Calculated band gaps for crystals that contain oxygen

Entries: 13 crystals that contain oxygen. Columns: band gaps, as calculated with LDA in GPAW 26.7.0. Relaxation was done separately, with rVV10, ahead of these calculations. The mean atomic mass follows directly from the formula and is not a calculated value.

| crystal | mean atomic mass (u) | band gap (eV) |
|---|---|---|
| Pt4SeS3O4 (P3m1) | 85 | 0.40 |
| ZnGe2SnO5 (P3m1) | 45 | 0.00 |
| CdGe2SnO5 (P3m1) | 51 | 0.00 |
| CuO (P4/nmm) | 40 | 0.00 |
| In2Ge2O5 (P-3m1) | 51 | 0.28 |
| SnO (Cmc2_1) | 67 | 1.30 |
| NiO (rock salt) | 37 | 0.00 |
| PdPtSe4O10 (P-1) | 49 | 0.41 |
| PtSO (P3m1) | 81 | 0.52 |
| PbO (Pmn2_1) | 112 | 1.61 |
| GeSn3O4 (I4mm) | 62 | 0.65 |
| PdPtTe4O10 (P-1) | 61 | 0.24 |
| SnO (Pmn2_1) | 67 | 1.40 |

Crystals with a larger band gap mostly have a higher mean atomic mass. Not every pair follows this. For PdPtSe4O10 the band gap is 0.41 eV, for PdPtTe4O10 it is 0.24 eV, yet the mean atomic mass of PdPtSe4O10, at 49 u, is lower than the 61 u of PdPtTe4O10.